Listed below are the Fermi velocity and minimum optical phonon frequency of 17 crystals of space group Fm-3m, as calculated with PBE in VASP 6.6.1.

```
crystal  mean Fermi velocity (×10⁵ m/s)  min. optical phonon at Γ (cm⁻¹)
Ag3Mo                              1.57                              123
CoCu3                              1.86                              173
Ni3Ag                              1.90                              157
Li3La                              2.07                              185
LaSc3                              2.33                               99
GaFe3                              2.52                              192
AlFe3                              2.53                              203
Sr3Cd                              2.81                               28
Fe3Pb                              2.96                              144
AlNi3                              3.03                              181
Ti3Mo                              3.15                              102
Ba3Sb                              3.22                               36
TaFe3                              3.27                              200
LaMg3                              5.43                              161
Ta3Nb                              5.46                              120
Li3Pt                              6.61                              194
LaAu3                              7.18                               57
```

If you sort the crystals by minimum optical phonon frequency, the Fermi velocity does not rise or fall in any clear pattern. GaFe3 has a minimum optical phonon frequency of 192 cm⁻¹ and Li3Pt one of 194 cm⁻¹, nearly the same. The Fermi velocity, however, comes out as 2.52 ×10⁵ m/s for GaFe3 and 6.61 ×10⁵ m/s for Li3Pt.